The band gap and formation energy given here for 10 crystals of space group Pm that contain nitrogen were obtained by calculation, using PBEsol as implemented in SIESTA. Measured band gaps are usually larger than those calculated with PBEsol.

```
crystal       band gap (eV)  formation energy (eV/atom)
Zr3Si3N8               1.86                       −1.41
Na2Li2ScNbN4           0.89                       −1.02
GaIn3Sb3N              0.00                        0.03
Hf3Si2GeN8             1.65                       −1.27
Ti3Si3N8               1.68                       −1.46
AlGa3As3N              0.00                       −0.35
Al3Ga3As5N             0.00                       −0.41
GaIn3Sb2N2             0.00                        0.02
Al2Ga4SbN5             0.00                       −0.50
Hf3Si3N8               2.16                       −1.48
```

In most cases, a crystal whose band gap is larger has a formation energy that is lower, although there are exceptions. Compare Zr3Si3N8 with Ti3Si3N8. Although Zr3Si3N8 has the larger band gap (1.86 eV, against 1.68 eV for Ti3Si3N8), its formation energy of −1.41 eV/atom is higher than the −1.46 eV/atom of Ti3Si3N8.